# Band gap and surface energy of films with (100) faces that contain oxygen from calculation

Calculated band gap and surface energy of 15 films with (100) faces that contain oxygen are collected in the table. All values were obtained with PBE in VASP.

<table>
<tr><th>crystal</th><th>crystal structure</th><th>film</th><th>band gap (eV)</th><th>surface energy (J/m²)</th></tr>
<tr><td>TiWO4(100)</td><td>I-4m2</td><td>3.9 Å</td><td>0.0</td><td>0.70</td></tr>
<tr><td>GeO2(100)</td><td>Pbcn</td><td>8.8 Å</td><td>1.7</td><td>1.33</td></tr>
<tr><td>K3PtO2(100)</td><td>P4_2/mnm</td><td>12.5 Å</td><td>0.0</td><td>0.45</td></tr>
<tr><td>ZrO2(100)</td><td>P4_2/mnm</td><td>12.3 Å</td><td>3.7</td><td>1.04</td></tr>
<tr><td>NbAlO4(100)</td><td>C2/m</td><td>5.8 Å</td><td>3.6</td><td>0.55</td></tr>
<tr><td>LaTaSi2O8(100)</td><td>I-4m2</td><td>6.9 Å</td><td>3.1</td><td>0.42</td></tr>
<tr><td>Na2Ag2TeO(100)</td><td>Cmm2</td><td>8.2 Å</td><td>1.5</td><td>0.10</td></tr>
<tr><td>TaWO4(100)</td><td>P-42_1m</td><td>5.0 Å</td><td>0.0</td><td>1.36</td></tr>
<tr><td>MgNb2O6(100)</td><td>P-42_1m</td><td>4.8 Å</td><td>4.0</td><td>0.67</td></tr>
<tr><td>Mg5CdO6(100)</td><td>C2/m</td><td>13.9 Å</td><td>1.1</td><td>2.17</td></tr>
<tr><td>BaSrCuO3(100)</td><td>Pmmn</td><td>3.7 Å</td><td>0.0</td><td>0.67</td></tr>
<tr><td>ScGaO3(100)</td><td>C2/m</td><td>12.7 Å</td><td>3.4</td><td>0.51</td></tr>
<tr><td>VTeO(100)</td><td>Cmmm</td><td>6.4 Å</td><td>0.0</td><td>0.11</td></tr>
<tr><td>SrNb2PbO6(100)</td><td>I-42m</td><td>11.5 Å</td><td>0.0</td><td>0.90</td></tr>
<tr><td>CeRuPO(100)</td><td>P4/nmm</td><td>4.0 Å</td><td>0.0</td><td>1.37</td></tr>
</table>

Across these crystals, the surface energy does not follow the band gap in any clear way.